Results for crystals of space group R-3m: densities of states near the Fermi level

We calculated the densities of states near the Fermi level of 9 crystals of space group R-3m with optB86b-vdW, running VASP 6.6.1, and the values are set out in the table below. The calculations started from structures that had already been relaxed with PBE. No calculation was needed for the mean atomic mass, which was obtained from the formula of each crystal.

```
crystal     mean atomic mass (u)  DOS within 0.2 eV of the Fermi level (states/eV per atom)
Ti2CN                         30                                                       0.34
La2InAgAu4                   161                                                       0.52
La2AgAu4Pb                   173                                                       0.40
CoPd                          83                                                       1.20
La2AlAgAu4                   150                                                       0.51
Zr3Ti2N5                      44                                                       0.39
CuPt                         129                                                       0.43
TiTaSi2                       71                                                       0.62
La2AgAu4Sn                   162                                                       0.40
```

The values of the density of states near the Fermi level were scattered without a clear pattern when set against the mean atomic mass. The density of states near the Fermi level ranged from 0.34 states/eV per atom for Ti2CN to 1.20 states/eV per atom for CoPd.